**Table of shear modulus, mean nearest-neighbour distance and Poisson's ratio for crystals of four elements**

With GPAW, the shear modulus, mean nearest-neighbour distance and Poisson's ratio were computed at the PBEsol level for 10 crystals of four elements, which are collected in the following table.

| crystal | shear modulus (GPa) | mean nearest-neighbour distance (Å) | Poisson's ratio |
|---|---|---|---|
| Mg2HgTe2S (P3m1) | 13.2 | 2.63 | 0.3567 |
| ZnCd2SeS2 (P3m1) | 20.6 | 2.46 | 0.3532 |
| AlAgHg2Te4 (I-42m) | 15.8 | 2.70 | 0.3459 |
| ZnCdHg2Te4 (I-42m) | 15.4 | 2.70 | 0.3415 |
| Sr2YFeO6 (Fm-3m) | 63.8 | 2.08 | 0.3171 |
| AlInCu2Te4 (I-4) | 23.0 | 2.59 | 0.3150 |
| Ti2GeSnO8 (Cmm2) | 107.1 | 1.93 | 0.2926 |
| SnPbSeS (Pmm2) | 24.6 | 2.86 | 0.2801 |
| ZrTi3Ni4Sn4 (P-43m) | 76.0 | 2.55 | 0.2678 |
| CsLuC2O6 (C2/c) | 23.5 | 1.55 | 0.2425 |

The highest Poisson's ratio in the table is found for Mg2HgTe2S (0.3567), the lowest for CsLuC2O6 (0.2425). The shear modulus and the Poisson's ratio largely run in opposite directions: the higher the Poisson's ratio, the lower the shear modulus in most cases. One deviation is found for Ti2GeSnO8 and CsLuC2O6. The Poisson's ratio is 0.2926 for Ti2GeSnO8 and 0.2425 for CsLuC2O6, while the shear modulus is 107.1 GPa and 23.5 GPa, so the shear modulus of Ti2GeSnO8 is higher despite its higher Poisson's ratio. The Poisson's ratio of Sr2YFeO6 is 0.3171 and that of AlInCu2Te4 is 0.3150, so the two are close in this respect. Their shear modulus, however, is 63.8 GPa and 23.0 GPa respectively.